We report the ionisation energy and electron affinity of 9 films with (10-10) faces, calculated at the PBE level with PySCF 2.15.1.

| crystal | crystal structure | film | ionisation energy (eV) | electron affinity (eV) |
|---|---|---|---|---|
| K3I2Br(10-10) | P-3m1 | 4.3 Å | 5.17 | 2.18 |
| In2SbAs(10-10) | – | 8 Å, Sb at the surface | 4.21 | 3.92 |
| CsTlI2(10-10) | P-3m1 | 9.0 Å | 5.52 | 2.50 |
| In2AsN(10-10) | – | 8 Å, N at the surface | 4.72 | 4.55 |
| In2AsP(10-10) | – | 8 Å, P at the surface | 5.31 | 4.31 |
| InAs(10-10) | – | 8 Å, As at the surface | 4.84 | 4.02 |
| CdSe(10-10) | – | 8 Å, Se at the surface | 5.74 | 4.37 |
| Cd2SeS(10-10) | – | 8 Å, S at the surface | 6.00 | 4.47 |
| Cd2TeSe(10-10) | – | 8 Å, Te at the surface | 5.09 | 4.05 |

No clear relation between ionisation energy and electron affinity is apparent in this table. On average, ionisation energy is 4.77 eV for the 4 crystals that contain indium and 5.50 eV for the rest.